The formation energy and maximum zone-centre phonon frequency without LO shift of 16 crystals that contain bismuth were calculated with PBE, using VASP 6.6.1, and are collected in the table. The mean atomic mass follows from the formula alone and was not calculated.

| crystal | structure | mean atomic mass (u) | formation energy (eV/atom) | max. phonon at Γ, no LO shift (cm⁻¹) |
|---|---|---|---|---|
| La4Bi3Sb | Pm-3m | 163 | -1.1191 | 116.76 |
| NbBi | I4_1md | 151 | 0.2932 | 200.12 |
| LaPdBiSb | P4/nmm | 144 | -0.8491 | 156.22 |
| LuScBiSb | R3m | 138 | -0.8387 | 206.53 |
| YRuBi | half-Heusler | 133 | -0.2577 | 145.54 |
| Ba2Mn2BiSb3 | I4mm | 120 | -0.4831 | 194.80 |
| NaBiTeSe | R3m | 110 | -0.6376 | 146.58 |
| Sr2BiH | P4/mmm | 96 | -0.7089 | 591.43 |
| CuBiSeO | P4/nmm | 92 | -0.6595 | 399.00 |
| Al4Bi2SbP | P3m1 | 85 | -0.0739 | 394.75 |
| YPb2BiO6 | Fm-3m | 81 | -1.5631 | 718.60 |
| LiBeBi | P4/nmm | 75 | -0.0376 | 450.28 |
| TiBiO3 | cubic perovskite | 61 | -1.9798 | 503.42 |
| K2TaBiO6 | P4/mmm | 56 | -1.8551 | 659.47 |
| LiBiO3 | R-3 | 53 | -1.2064 | 518.36 |
| KNaNbBiO6 | Pmmm | 46 | -1.7739 | 746.43 |

The maximum zone-centre phonon frequency without LO shift ranges from 116.76 cm⁻¹ for La4Bi3Sb to 746.43 cm⁻¹ for KNaNbBiO6. For the majority of entries, a higher maximum zone-centre phonon frequency without LO shift is accompanied by a lower mean atomic mass. Comparing NbBi with YRuBi gives a counterexample. The maximum zone-centre phonon frequency without LO shift of NbBi (200.12 cm⁻¹) exceeds that of YRuBi (145.54 cm⁻¹), while the mean atomic mass of NbBi (151 u) is higher than that of YRuBi (133 u). A similar departure occurs for LuScBiSb and NaBiTeSe. Although LuScBiSb has the higher maximum zone-centre phonon frequency without LO shift (206.53 cm⁻¹, compared with 146.58 cm⁻¹ for NaBiTeSe), the mean atomic mass of LuScBiSb is higher, at 138 u against 110 u. For the 6 crystals that contain oxygen, the maximum zone-centre phonon frequency without LO shift averages 590.88 cm⁻¹. The other crystals average 260.30 cm⁻¹.